### Crystals that contain zinc: electronic permittivity, static permittivity and mean nearest-neighbour distance

For 17 crystals that contain zinc we calculated the electronic permittivity, static permittivity and mean nearest-neighbour distance with r2SCAN+D4 in the unnamed code, and the table collects those values.

| crystal | structure | electronic relative permittivity | static relative permittivity | mean nearest-neighbour distance (Å) |
|---|---|---|---|---|
| MgZnF4 | I4_1md | 2.2 | 6 | 1.99 |
| RbZnF3 | cubic perovskite | 2.4 | 7 | 2.22 |
| ZnF2 | P4_2/mnm | 2.4 | 7 | 2.01 |
| ZnO2 | Pa-3 | 3.8 | 10 | 1.68 |
| MgZnIn4O8 | F-43m | 3.9 | 10 | 2.06 |
| SrZn2O3 | Immm | 4.1 | 21 | 2.10 |
| Zn2AlAgSO3 | Cm | 4.8 | 10 | 1.95 |
| Mg3Zn2CdSe3S3 | P31m | 4.9 | 8 | 2.42 |
| MgZnCd2S4 | Pm | 4.9 | 8 | 2.41 |
| Zn2GaPN4 | I-4 | 5.1 | 10 | 1.78 |
| MgZnGaAgS4 | I-4 | 5.3 | 8 | 2.34 |
| ZnS | wurtzite | 5.4 | 8 | 2.32 |
| Zn2AlAgS4 | I-42m | 5.4 | 8 | 2.31 |
| Zn3CdS4 | P-43m | 5.5 | 9 | 2.36 |
| Zn2GaAgS4 | I-42m | 5.9 | 9 | 2.32 |
| MgZnCd2Te4 | Pm | 6.7 | 9 | 2.72 |
| MgZnAlCuTe4 | I-4 | 7.3 | 9 | 2.63 |

The electronic permittivity spans from 2.2 for MgZnF4 up to 7.3 for MgZnAlCuTe4. Now compare electronic permittivity with mean nearest-neighbour distance: crystals with a higher electronic permittivity mostly have a larger mean nearest-neighbour distance too. Against the trend, Zn2GaPN4 has a higher electronic permittivity than RbZnF3, 5.1 against 2.4, and a mean nearest-neighbour distance that is smaller, 1.78 Å against 2.22 Å. Take the 3 crystals that contain fluorine. Their mean electronic permittivity is 2.3. For the remaining crystals it's 5.2.